## Calculated surface energy, work function and mean nearest-neighbour distance for films with (10-10) faces

The table lists surface energy, work function and mean nearest-neighbour distance for 7 films with (10-10) faces, calculated with PBEsol in GPAW.

```
crystal,crystal structure,film,surface energy (J/m²),work function (eV),mean nearest-neighbour distance (Å)
Hf(10-10),hcp,8.2 Å,2.0,3.928,3.038
CrTe(10-10),NiAs type,10.5 Å,0.6,4.550,2.748
ZnCu5(10-10),P-3m1,4.4 Å,1.6,4.587,2.450
Ag2F(10-10),CdI2 type,12.7 Å,0.7,5.200,2.374
InCuO2(10-10),R-3m,3.8 Å,1.2,5.062,1.911
NbW2(10-10),P-3m1,7.8 Å,3.7,4.354,2.589
Zr(10-10),hcp,16.5 Å,1.8,3.897,3.101
```

The work function and the mean nearest-neighbour distance tend to move in opposite directions: a larger work function usually comes with a smaller mean nearest-neighbour distance. Compare CrTe(10-10) with NbW2(10-10). With 4.550 eV, CrTe(10-10) has a larger work function than NbW2(10-10) (4.354 eV), and still its mean nearest-neighbour distance of 2.748 Å is larger than that of NbW2(10-10), which is 2.589 Å. Ag2F(10-10) tops the table in work function with 5.200 eV, while Zr(10-10) comes last with 3.897 eV.